## Mean nearest-neighbour distance, density and formation energy of crystals that contain tantalum

The following data cover 16 crystals that contain tantalum. For each crystal they give the mean nearest-neighbour distance, density and formation energy, calculated with SevenNet-l3i5 in SevenNet 0.13.0.

| crystal | structure | mean nearest-neighbour distance (Å) | density (g/cm³) | formation energy (eV/atom) |
|---|---|---|---|---|
| TaGeSnC | P3m1 | 2.2413 | 8.24 | 0.6031 |
| TaGaGeC | R3m | 2.1212 | 8.08 | 0.1370 |
| Ta3Sn | Pm-3n | 2.7418 | 14.54 | -0.0386 |
| TaAlWMo | F-43m | 2.7478 | 12.68 | -0.0989 |
| TaNbCo6 | P-6m2 | 2.4861 | 10.80 | -0.2281 |
| TaNbIr4Mo2Si4 | Pm | 2.4702 | 12.63 | -0.7179 |
| Ta9FeCoS6 | P-6 | 2.4613 | 10.41 | -0.7581 |
| TiTa2Nb2N5 | C2/m | 2.1370 | 10.34 | -1.1181 |
| Ta2Nb3N5 | P-6m2 | 2.2398 | 10.69 | -1.1436 |
| Li4TaNb3Ge4O20 | Pm | 1.8179 | 4.46 | -2.2158 |
| LaTaGe2O8 | I-4m2 | 1.8576 | 6.33 | -2.2820 |
| K2TaNbO6 | Pmm2 | 2.1248 | 5.56 | -2.5554 |
| TaNb3O10 | Cm | 1.9531 | 5.12 | -2.5941 |
| TaNbO4F2 | Pmma | 1.9776 | 4.96 | -2.7648 |
| MgTa2O6 | P4_2/mnm | 2.0068 | 7.57 | -2.8614 |
| YTaO4 | P2_1/c | 2.0286 | 6.87 | -3.1929 |

Where the density is higher, the mean nearest-neighbour distance is usually larger as well. A counterexample is found in MgTa2O6 and K2TaNbO6. With 7.57 g/cm³ against 5.56 g/cm³, MgTa2O6 has the higher density. With 2.0068 Å against 2.1248 Å, its mean nearest-neighbour distance is still smaller than that of K2TaNbO6. The comparison of LaTaGe2O8 with TaNbO4F2 gives a further counterexample. Although LaTaGe2O8 has a higher density than TaNbO4F2 (6.33 g/cm³ against 4.96 g/cm³), its mean nearest-neighbour distance is smaller (1.8576 Å against 1.9776 Å). At 2.7478 Å, the mean nearest-neighbour distance of TaAlWMo is the largest in the set. At 1.8179 Å, that of Li4TaNb3Ge4O20 is the smallest.

Whether every crystal listed here can be synthesised is not settled by such calculations. Some are known only from theory.